**A computational survey of mean nearest-neighbour distance, density and maximum atomic spin moment in crystals that contain lithium**

The table lists the mean nearest-neighbour distance, density and maximum atomic spin moment of 9 crystals that contain lithium, calculated at the PBEsol level with VASP.

```json
[
  {"crystal": "LiDyPd4", "structure": "F-43m", "mean nearest-neighbour distance (Å)": 2.7784, "density (g/cm³)": 9.59, "max. spin moment of an atom (μB)": 4.7},
  {"crystal": "Ba3LiRuO6", "structure": "R-3c", "mean nearest-neighbour distance (Å)": 2.1778, "density (g/cm³)": 6.17, "max. spin moment of an atom (μB)": 1.9},
  {"crystal": "LiNiO2", "structure": "R-3m", "mean nearest-neighbour distance (Å)": 1.9845, "density (g/cm³)": 4.92, "max. spin moment of an atom (μB)": 0.7},
  {"crystal": "Li2NiCuO4", "structure": "Imma", "mean nearest-neighbour distance (Å)": 1.9420, "density (g/cm³)": 4.81, "max. spin moment of an atom (μB)": 0.4},
  {"crystal": "Li2FeP2Se6", "structure": "P312", "mean nearest-neighbour distance (Å)": 2.3424, "density (g/cm³)": 4.39, "max. spin moment of an atom (μB)": 3.2},
  {"crystal": "LiNiPO4", "structure": "Pnma", "mean nearest-neighbour distance (Å)": 1.6939, "density (g/cm³)": 3.95, "max. spin moment of an atom (μB)": 1.6},
  {"crystal": "LiCoO4", "structure": "Cmmm", "mean nearest-neighbour distance (Å)": 1.8021, "density (g/cm³)": 3.86, "max. spin moment of an atom (μB)": 0.3},
  {"crystal": "Li2VSe2", "structure": "Fmm2", "mean nearest-neighbour distance (Å)": 2.5027, "density (g/cm³)": 3.70, "max. spin moment of an atom (μB)": 2.5},
  {"crystal": "LiVPO5", "structure": "Aem2", "mean nearest-neighbour distance (Å)": 1.6232, "density (g/cm³)": 3.22, "max. spin moment of an atom (μB)": 1.0}
]
```

A larger mean nearest-neighbour distance is, for the most part, accompanied by a larger maximum atomic spin moment. One departure from the trend concerns LiNiO2 and LiNiPO4: the mean nearest-neighbour distance of LiNiO2 is larger (1.9845 Å versus 1.6939 Å), yet its maximum atomic spin moment (0.7 μB) is smaller than that of LiNiPO4 (1.6 μB). Separating the 6 crystals that contain oxygen from the rest gives mean maximum atomic spin moment values of 1.0 μB and 3.5 μB, respectively.